For 9 crystals that contain vanadium, the formation energy, volume per atom and density were calculated with PET-MAD-S 1.6, using UPET, and are collected in the table that follows. It should be kept in mind that the mean atomic mass follows from the formula alone and is not a computed result.

```
crystal,structure,formation energy (eV/atom),mean atomic mass (u),volume per atom (Å³),density (g/cm³)
V5S4,I4/m,-1.040,42.55,14.047,5.03
VP,rock salt,-0.560,40.96,13.950,4.88
V3WP4,P-3m1,-0.774,57.57,13.545,7.06
Zr4VC5,R-3m,-0.905,47.59,12.261,6.45
VWN,P4/nmm,-0.422,82.93,10.987,12.53
Nb2VCN2,P3m1,-1.027,46.13,10.362,7.39
Ti2Ta2VC5,R-3m,-0.847,56.86,10.314,9.16
VW2CN2,Cm,-0.619,76.44,9.787,12.97
Ti2VCN2,Imm2,-1.475,31.12,9.441,5.47
```

The formation energy ranges from -1.475 eV/atom for Ti2VCN2 to -0.422 eV/atom for VWN. A higher mean atomic mass is generally accompanied by a higher formation energy in this table. Consider, as a counterexample, Zr4VC5 and VP. The mean atomic mass is 47.59 u for Zr4VC5 and 40.96 u for VP, whereas the formation energy is -0.905 eV/atom and -0.560 eV/atom, so the formation energy of Zr4VC5 is lower despite its higher mean atomic mass. The 3 crystals that contain tungsten have a mean formation energy of -0.605 eV/atom, the others one of -0.976 eV/atom.

These calculations say nothing about whether all of the crystals can be made. Some are purely hypothetical and exist only on paper.